## Table of density, elastic constant C13 and elastic constant C11: crystals of space group P6_3/mmc that contain tin

Listed below are density, elastic constant C13 and elastic constant C11 of 7 crystals of space group P6_3/mmc that contain tin. All values were calculated with SevenNet-0 using SevenNet.

```
crystal   density (g/cm³)  C13 (GPa)  C11 (GPa)
NaFeSn               5.42         26       89.5
NaAgSn               6.18         32       87.9
Zr2SnC               7.11        103      170.7
Ag2AuSn3             8.94         62       71.6
Cu2AuSn3             9.12         62       92.8
Ni2AuSn3             9.61         81      111.7
Mo3Sn                9.84        137      222.3
```

A higher elastic constant C13 tends to go with a higher elastic constant C11, though not without exceptions. Ag2AuSn3 and NaFeSn go against this tendency. The elastic constant C13 of Ag2AuSn3 is 62 GPa and that of NaFeSn is 26 GPa, but the elastic constant C11 of Ag2AuSn3, 71.6 GPa, is lower than that of NaFeSn, 89.5 GPa. Elastic constant C13 ranges from 26 GPa for NaFeSn to 137 GPa for Mo3Sn.